The values in the table were obtained from PBE+SOC calculations in GPAW and cover the band gaps of 8 crystals with the rock-salt structure. The geometries came from an earlier relaxation with r2SCAN. The mean atomic mass in the table was not a result of the calculations but followed from the formula of each crystal.

| crystal | band gap (eV) | mean atomic mass (u) |
|---|---|---|
| NaF | 6.5 | 21 |
| CsF | 5.4 | 76 |
| BaSe | 1.8 | 108 |
| KF | 6.2 | 29 |
| AgF | 0.0 | 63 |
| BaS | 2.1 | 85 |
| LiF | 9.4 | 13 |
| BaTe | 1.3 | 132 |

LiF gave the largest band gap of all the crystals listed (9.4 eV), and AgF gave the smallest band gap (0.0 eV). On the whole, the band gap was smaller where the mean atomic mass was higher, although the tendency was not strict. Comparing BaSe with AgF went against the tendency: the mean atomic mass of BaSe was higher (108 u against 63 u), yet its band gap was larger (1.8 eV against 0.0 eV).